For 10 sheets that contain tungsten, the band gap, work function and layer spacing were calculated with PBE+D3(BJ) in VASP. The results follow.

| crystal | form | band gap (eV) | work function (eV) | layer spacing (Å) |
|---|---|---|---|---|
| NbWS4 | 3 layers | 0.0 | 5.9 | 5.91 |
| NbW2S6 | 2 layers | 0.0 | 5.8 | 5.93 |
| NbW3S8 | 2 layers | 0.0 | 5.7 | 5.94 |
| Ta2WS6 | 2 layers | 0.0 | 5.9 | 5.95 |
| ReWS4 | 2 layers | 0.0 | 4.2 | 6.06 |
| NbWSe2S2 | 2 layers | 0.0 | 5.6 | 6.10 |
| TaWSe4 | 3 layers | 0.0 | 5.3 | 6.33 |
| WSeC | 2 layers | 0.0 | 4.3 | 6.49 |
| TaWTe4 | 2 layers | 0.0 | 4.9 | 6.75 |
| WTe2 | 3 layers | 0.0 | 4.3 | 6.85 |

A larger layer spacing generally goes with a smaller work function. Compare TaWTe4 and ReWS4. The layer spacing is larger for TaWTe4 (6.75 Å) than for ReWS4 (6.06 Å), while the work function is larger for TaWTe4 (4.9 eV) than for ReWS4 (4.2 eV). Crystals that contain sulfur, 6 in number, show a mean layer spacing of 5.98 Å, while the others show 6.61 Å.